This entry records maximum zone-centre phonon frequency without LO shift, minimum optical phonon frequency and mean nearest-neighbour distance of 13 crystals of space group I4mm. The values were calculated with PBEsol, using VASP 6.6.1.

```json
[
  {"crystal": "SnPb2TeSe2", "max. phonon at Γ, no LO shift (cm⁻¹)": 123.6, "min. optical phonon at Γ (cm⁻¹)": -47, "mean nearest-neighbour distance (Å)": 3.01},
  {"crystal": "HfTiAg", "max. phonon at Γ, no LO shift (cm⁻¹)": 248.4, "min. optical phonon at Γ (cm⁻¹)": 111, "mean nearest-neighbour distance (Å)": 2.85},
  {"crystal": "Mg2SnSe2S", "max. phonon at Γ, no LO shift (cm⁻¹)": 261.9, "min. optical phonon at Γ (cm⁻¹)": -33, "mean nearest-neighbour distance (Å)": 2.64},
  {"crystal": "AlCu2Ag2", "max. phonon at Γ, no LO shift (cm⁻¹)": 282.6, "min. optical phonon at Γ (cm⁻¹)": 96, "mean nearest-neighbour distance (Å)": 2.57},
  {"crystal": "BaPtSi3", "max. phonon at Γ, no LO shift (cm⁻¹)": 352.0, "min. optical phonon at Γ (cm⁻¹)": 117, "mean nearest-neighbour distance (Å)": 2.62},
  {"crystal": "SrPtSi3", "max. phonon at Γ, no LO shift (cm⁻¹)": 371.0, "min. optical phonon at Γ (cm⁻¹)": 121, "mean nearest-neighbour distance (Å)": 2.58},
  {"crystal": "ZrIrSi3", "max. phonon at Γ, no LO shift (cm⁻¹)": 483.1, "min. optical phonon at Γ (cm⁻¹)": 84, "mean nearest-neighbour distance (Å)": 2.43},
  {"crystal": "YScGaN3", "max. phonon at Γ, no LO shift (cm⁻¹)": 599.3, "min. optical phonon at Γ (cm⁻¹)": -171, "mean nearest-neighbour distance (Å)": 2.13},
  {"crystal": "ZrTiMoN3", "max. phonon at Γ, no LO shift (cm⁻¹)": 616.1, "min. optical phonon at Γ (cm⁻¹)": 79, "mean nearest-neighbour distance (Å)": 2.11},
  {"crystal": "ZrHfPb2O6", "max. phonon at Γ, no LO shift (cm⁻¹)": 814.9, "min. optical phonon at Γ (cm⁻¹)": -83, "mean nearest-neighbour distance (Å)": 2.13},
  {"crystal": "LuMgScO4", "max. phonon at Γ, no LO shift (cm⁻¹)": 900.7, "min. optical phonon at Γ (cm⁻¹)": -211, "mean nearest-neighbour distance (Å)": 1.92},
  {"crystal": "TaNbO5", "max. phonon at Γ, no LO shift (cm⁻¹)": 1022.8, "min. optical phonon at Γ (cm⁻¹)": -176, "mean nearest-neighbour distance (Å)": 1.90},
  {"crystal": "HfWO5", "max. phonon at Γ, no LO shift (cm⁻¹)": 1031.6, "min. optical phonon at Γ (cm⁻¹)": -168, "mean nearest-neighbour distance (Å)": 1.87}
]
```

At the top of the range in mean nearest-neighbour distance stood SnPb2TeSe2 with 3.01 Å, and at the bottom HfWO5 with 1.87 Å. Where the mean nearest-neighbour distance was larger, the maximum zone-centre phonon frequency without LO shift was mostly lower. BaPtSi3 and AlCu2Ag2 did not fit the tendency. BaPtSi3 had the larger mean nearest-neighbour distance, 2.62 Å against 2.57 Å, and still the higher maximum zone-centre phonon frequency without LO shift, 352.0 cm⁻¹ against 282.6 cm⁻¹. The phonon frequencies in the table were recorded with imaginary modes given as negative values. A negative value therefore indicated that the structure was unstable in this form.